All values in the following table come from MACE-MPA-0 calculations in MACE and give the mean nearest-neighbour distance and surface energy of 12 films with (10-10) faces.

```
crystal          crystal structure    film  mean nearest-neighbour distance (Å)  surface energy (J/m²)
CaAg4Bi2(10-10)               R-3m   5.6 Å                                2.920                   0.47
CuAu5Sn6(10-10)              P-3m1  11.4 Å                                2.776                   0.50
PdSb(10-10)              NiAs type   3.6 Å                                2.692                   0.53
CuSn(10-10)              NiAs type  10.7 Å                                2.620                   0.64
MnNiTe2(10-10)               P-3m1   7.0 Å                                2.614                   0.22
MgScPtSi(10-10)             P6_3mc   7.5 Å                                2.587                   1.40
NiRu(10-10)                   R-3m   5.3 Å                                2.510                   2.37
WMo2(10-10)              CdI2 type   3.8 Å                                2.477                   2.93
Co2Pd(10-10)             CdI2 type   4.6 Å                                2.421                   1.92
TaCrC2(10-10)                 R-3m   3.6 Å                                2.024                   2.28
TaN(10-10)                   P-62m   6.0 Å                                1.958                   2.62
Ti2InN3(10-10)               P-3m1   5.3 Å                                1.901                   1.26
```

On the whole, the mean nearest-neighbour distance runs against the surface energy: where the surface energy is higher, the mean nearest-neighbour distance tends to be smaller. NiRu(10-10) and Ti2InN3(10-10) break the pattern: NiRu(10-10) has the higher surface energy of the two (2.37 J/m² versus 1.26 J/m²), and still its mean nearest-neighbour distance (2.510 Å) is larger than that of Ti2InN3(10-10) (1.901 Å).